Density and mean nearest-neighbour distance across a set of crystals that contain nickel

Using MEAM in LAMMPS, density and mean nearest-neighbour distance were calculated for 14 crystals that contain nickel, and the table gives the results. The mean atomic mass needs no calculation of the crystal, since the formula fixes it.

```
crystal      structure  density (g/cm³)  mean nearest-neighbour distance (Å)  mean atomic mass (u)
FeNi              Fmmm             8.27                                2.501                  57.3
MnCoNi6           Amm2             8.70                                2.489                  58.3
MnCo2Ni           P4mm             8.54                                2.500                  57.9
Fe3Ni       Cu3Au type             8.00                                2.551                  56.6
FeNi3            Fm-3m             8.54                                2.447                  58.0
AlNi              C2/m             5.74                                2.533                  42.8
Ni3Pt             Pmmm            12.89                                2.517                  92.8
NiCu            P4/nmm             8.95                                2.505                  61.1
NiPt              P3m1            15.91                                2.587                 126.9
Fe2CoNi3            C2             8.45                                2.496                  57.8
Al4Ni             I4/m             3.85                                2.685                  33.3
TiAlNi4          F-43m             6.98                                2.488                  51.6
NiCu3           I4/mmm             8.94                                2.538                  62.3
Mn2Fe2CoNi        P4mm             8.03                                2.451                  56.5
```

With 2.685 Å, Al4Ni has the largest mean nearest-neighbour distance in the table, while FeNi3 has the smallest, 2.447 Å. Across the table, the mean atomic mass and the mean nearest-neighbour distance vary without a clear connection.